## Computed maximum shift of a host atom, defect formation energy and outward shift of the neighbours for a set of silicon vacancies

Below are 11 silicon vacancies. For each one, VASP 6.6.1 calculations at the PBEsol level give the maximum shift of a host atom, defect formation energy and outward shift of the neighbours shown.

```
crystal     crystal structure                                        defect  max. shift of a host atom (Å)  defect formation energy (eV)  mean outward shift of neighbours (Å)
CaSi2                    R-3m    Si vacancy (site 1 of 2), cell of 23 atoms                           0.46                         0.156                                  -0.4
Si13Sn                    R3m  Si vacancy (site 12 of 13), cell of 41 atoms                           0.90                         3.265                                  -0.4
YPt2Si2                P4/nmm    Si vacancy (4-fold site), cell of 29 atoms                           0.10                         1.618                                  -0.1
Mn2FeSi               Heusler                  Si vacancy, cell of 31 atoms                           0.09                         4.172                                  -0.1
PdPtSi                  I-4m2                  Si vacancy, cell of 23 atoms                           0.08                         2.317                                   0.0
HfTaSi2                  R-3m                  Si vacancy, cell of 27 atoms                           0.05                         1.804                                   0.0
Si4GeC                   P3m1    Si vacancy (site 2 of 4), cell of 23 atoms                           0.28                         3.047                                   0.2
Zn2SiGeN4                  Pc                  Si vacancy, cell of 31 atoms                           0.28                        11.438                                   0.2
SiC                       R3m    Si vacancy (site 1 of 5), cell of 39 atoms                           0.32                         6.670                                   0.3
NbSiC2                   P3m1    Si vacancy (site 2 of 2), cell of 31 atoms                           0.30                         6.070                                   0.3
Si2GeSn3N8               Imm2                  Si vacancy, cell of 27 atoms                           0.83                         6.910                                   0.5
```

Of all entries, the Si vacancy in Zn2SiGeN4 shows the highest defect formation energy (11.438 eV) and the Si vacancy in CaSi2 the lowest (0.156 eV). You can see a tendency for the defect formation energy to be higher where the outward shift of the neighbours is larger. The Si vacancy in HfTaSi2 and the Si vacancy in Si13Sn go against the tendency. The outward shift of the neighbours of the Si vacancy in HfTaSi2 is larger (0.0 Å, compared with -0.4 Å), and still its defect formation energy is lower: 1.804 eV compared with 3.265 eV. The defects here are neutral, and the pure elements serve as the reference for the exchanged atoms.